### Sheets that contain selenium: band gap and mean nearest-neighbour distance

Calculations with r2SCAN+D3(BJ) in GPAW 26.7.0 give the band gap and mean nearest-neighbour distance of the 7 sheets that contain selenium listed here.

```
crystal                        form  band gap (eV)  mean nearest-neighbour distance (Å)
ZrSeS2                 single layer          1.237                                2.393
Ga2In2SeS3             single layer          2.402                                2.394
VSe2                       2 layers          0.000                                2.471
PtSe2                      3 layers          0.372                                2.508
GaInTeSe               single layer          2.166                                2.628
Sn2TeSe2S              single layer          0.274                                2.679
Bi2TeSe2    turned 180°, Se over Se          1.291                                2.937
```

Among these crystals, the mean nearest-neighbour distance is largest for Bi2TeSe2 and smallest for ZrSeS2, at 2.937 Å and 2.393 Å respectively. Knowing the mean nearest-neighbour distance of a crystal in this table says little about its band gap. For ZrSeS2 the mean nearest-neighbour distance is 2.393 Å and for Ga2In2SeS3 it is 2.394 Å, almost the same. Their band gap, at 1.237 eV and 2.402 eV, is clearly different.